## Poisson's ratio, mean nearest-neighbour distance and shear modulus of crystals that contain gallium

The table lists the Poisson's ratio, mean nearest-neighbour distance and shear modulus of 16 crystals that contain gallium, calculated with PBEsol in VASP. The mean atomic mass followed from the formula and was not part of the calculated results.

| crystal | structure | Poisson's ratio | mean nearest-neighbour distance (Å) | shear modulus (GPa) | mean atomic mass (u) |
|---|---|---|---|---|---|
| GaIn5Sb6 | P3m1 | 0.29 | 2.78 | 20.54 | 114.53 |
| AlGa2InSb4 | Amm2 | 0.27 | 2.67 | 26.51 | 96.04 |
| GaIn2As3 | I-4m2 | 0.28 | 2.56 | 30.05 | 87.35 |
| NbGaFe2 | Heusler | 0.28 | 2.53 | 122.80 | 68.58 |
| Al2Ga2Sb3P | Pm | 0.27 | 2.52 | 31.19 | 73.71 |
| GaAs | zinc blende | 0.24 | 2.45 | 43.24 | 72.32 |
| ZnGa2Se4 | I-4 | 0.25 | 2.43 | 26.30 | 74.39 |
| Al2GaInS6 | R3 | 0.30 | 2.40 | 42.12 | 43.09 |
| Ga2InP3 | Imm2 | 0.26 | 2.38 | 44.63 | 57.86 |
| Al4GaP5 | Imm2 | 0.27 | 2.36 | 46.99 | 33.25 |
| AlGaHgS4 | I-4 | 0.27 | 2.31 | 22.98 | 60.79 |
| Cr3GaP | Pm-3m | 0.33 | 2.29 | 43.71 | 51.34 |
| Na2AlGaO4 | C2/m | 0.23 | 2.06 | 86.57 | 25.84 |
| ScGaO3 | R32 | 0.32 | 1.99 | 83.24 | 32.54 |
| ScGaCu2O4 | C2/m | 0.35 | 1.88 | 49.54 | 38.22 |
| LuGaO3 | Cm | 0.27 | 1.88 | 21.68 | 58.54 |

As a tendency, the mean atomic mass was lower for crystals with a higher shear modulus. NbGaFe2 and Al2GaInS6 did not follow this tendency. NbGaFe2 had the higher shear modulus of the two (122.80 GPa against 42.12 GPa), but its mean atomic mass of 68.58 u was higher than the 43.09 u of Al2GaInS6.

A further case was recorded for GaIn2As3 and LuGaO3: although the shear modulus of GaIn2As3 (30.05 GPa) was higher than that of LuGaO3 (21.68 GPa), the mean atomic mass of GaIn2As3 (87.35 u) was higher than that of LuGaO3 (58.54 u). The 3 crystals that contain antimony had a mean shear modulus of 26.08 GPa, the others one of 51.07 GPa. Of all entries, the shear modulus of NbGaFe2 was highest (122.80 GPa), and that of GaIn5Sb6 was lowest (20.54 GPa).